The following table gives 11 crystals of two elements together with their Fermi velocity and density of states near the Fermi level, as obtained from LDA calculations run in SIESTA. Keep in mind that a different method, PBEsol, was used to relax the crystal structures before these calculations were done. The column with the mean atomic mass follows from the formula alone, not from the calculations.

| crystal | mean Fermi velocity (×10⁵ m/s) | mean atomic mass (u) | DOS within 0.2 eV of the Fermi level (states/eV per atom) |
|---|---|---|---|
| TiAg3 (Cu3Au type) | 2.4 | 93 | 1.4 |
| NiPd (CsCl type) | 2.7 | 83 | 1.7 |
| CoAg (WC type) | 2.7 | 83 | 1.3 |
| Fe3Co (R-3m) | 3.6 | 57 | 0.9 |
| Ta3V (P2/m) | 3.8 | 148 | 1.5 |
| TiIr (Pmma) | 4.2 | 120 | 0.9 |
| FeMo (Cmme) | 4.4 | 76 | 0.8 |
| TiN (rock salt) | 7.4 | 31 | 0.4 |
| Mg3Pd (Cu3Au type) | 10.3 | 45 | 0.3 |
| BP (rock salt) | 10.8 | 21 | 0.4 |
| GaSb (I-4m2) | 12.4 | 96 | 0.4 |

A higher Fermi velocity and a lower density of states near the Fermi level tend to go together in these crystals, even if not every crystal fits the pattern. Ta3V and CoAg are an example that does not fit. Although the Fermi velocity of Ta3V is higher (3.8 ×10⁵ m/s, versus 2.7 ×10⁵ m/s for CoAg), its density of states near the Fermi level is higher (1.5 states/eV per atom, versus 1.3 states/eV per atom). NiPd stands out with the highest density of states near the Fermi level in the table (1.7 states/eV per atom), while the lowest density of states near the Fermi level belongs to Mg3Pd (0.3 states/eV per atom).